# Volume per atom and density, calculated for crystals of space group P6/mmm

This brief covers 14 crystals of space group P6/mmm. Their volume per atom and density were calculated with PBE, run in the unnamed plane-wave code. Unlike the other columns, the mean atomic mass comes from the formula alone.

```
crystal   mean atomic mass (u)  volume per atom (Å³)  density (g/cm³)
CsTa2                    164.9                  24.3            11.27
Ru2Se                     93.7                  15.7             9.90
RhGe2                     82.7                  16.3             8.41
Ti3W2                    102.3                  23.9             7.10
Ge2Sn                     88.0                  23.0             6.34
Sn2As2Se                  93.2                  27.0             5.74
Zr4Cl                     80.1                  26.3             5.06
Nb2P3                     55.7                  19.2             4.81
TiB2                      23.2                   8.6             4.50
Si2Br                     45.4                  22.8             3.31
ZnC4                      22.7                  12.3             3.06
ScAl3                     31.5                  20.0             2.61
Al5Cl2                    29.4                  20.3             2.40
Be2S                      16.7                  11.7             2.36
```

As a tendency, a higher mean atomic mass goes with a larger volume per atom. Ru2Se and Si2Br run against this: Ru2Se has the higher mean atomic mass (93.7 u against 45.4 u), yet its volume per atom is smaller, 15.7 Å³ against 22.8 Å³. Similarly, RhGe2 has a higher mean atomic mass than Al5Cl2, at 82.7 u compared with 29.4 u, while its volume per atom is smaller, at 16.3 Å³ compared with 20.3 Å³. The volume per atom of Sn2As2Se is the largest in the table, at 27.0 Å³, and that of TiB2 the smallest, at 8.6 Å³. The mean atomic mass is almost equal for Ru2Se and Sn2As2Se, at 93.7 u and 93.2 u, yet their volume per atom differs clearly, 15.7 Å³ against 27.0 Å³.